The volume per atom, band gap and formation energy given here for 11 crystals that contain chlorine come from PBE calculations in the unnamed plane-wave code. The mean atomic mass is not calculated but follows from the formula.

| crystal | structure | volume per atom (Å³) | mean atomic mass (u) | band gap (eV) | formation energy (eV/atom) |
|---|---|---|---|---|---|
| NaHClF | R3m | 19.077 | 19.61 | 4.74 | -1.71 |
| Bi3Sb4Cl3 | C2/m | 33.510 | 122.03 | 0.00 | -0.17 |
| Li2AuCl3 | P-3m1 | 18.995 | 52.87 | 1.37 | -1.13 |
| Zr2Pb2N3Cl3 | Pmm2 | 21.140 | 74.52 | 0.00 | -0.64 |
| SnPbCl4 | Pmn2_1 | 28.754 | 77.95 | 3.21 | -1.12 |
| CsSn2Cl5 | I4/mcm | 33.124 | 68.45 | 3.07 | -1.34 |
| Rb2HfI5Cl | I4mm | 44.345 | 113.26 | 2.11 | -1.45 |
| Rb2HfI3Cl3 | Fmm2 | 40.014 | 92.94 | 2.39 | -1.68 |
| InClO | Fddd | 16.756 | 55.42 | 0.00 | -1.08 |
| Sc2Co2N3Cl3 | P-6m2 | 15.253 | 35.61 | 0.00 | -0.57 |
| Ga3Ni3P4Cl4 | Imm2 | 18.524 | 46.50 | 0.00 | -0.40 |

Band gap and formation energy tend to run opposite ways: a larger band gap mostly means a lower formation energy. SnPbCl4 and Rb2HfI5Cl run against the tendency. SnPbCl4 has the larger band gap, 3.21 eV against 2.11 eV, yet the higher formation energy, -1.12 eV/atom against -1.45 eV/atom. Calculations of this kind do not show whether all of these crystals can be made. Some exist only on paper.